Below are 8 crystals of space group Cmcm with their minimum direct gaps. The values were calculated with HSE06@PBE, using GPAW. The crystal structures had been relaxed with PBE before these calculations. Unlike the other columns, the mean atomic mass follows directly from the formula.

```
crystal   mean atomic mass (u)  minimum direct gap (eV)
Si                       28.09                     1.14
K2AgBi                   98.76                     1.47
K2PdAs2                  66.89                     1.78
CsAu2I3                 151.26                     2.37
CsInCl2                  79.66                     2.68
SrSnO3                   50.87                     3.70
CsAgCl2                  77.92                     4.10
LaY2NbO7                 47.42                     5.02
```

I see no clear link between the minimum direct gap and the mean atomic mass here. LaY2NbO7 has the largest minimum direct gap in the table (5.02 eV). The smallest minimum direct gap belongs to Si (1.14 eV).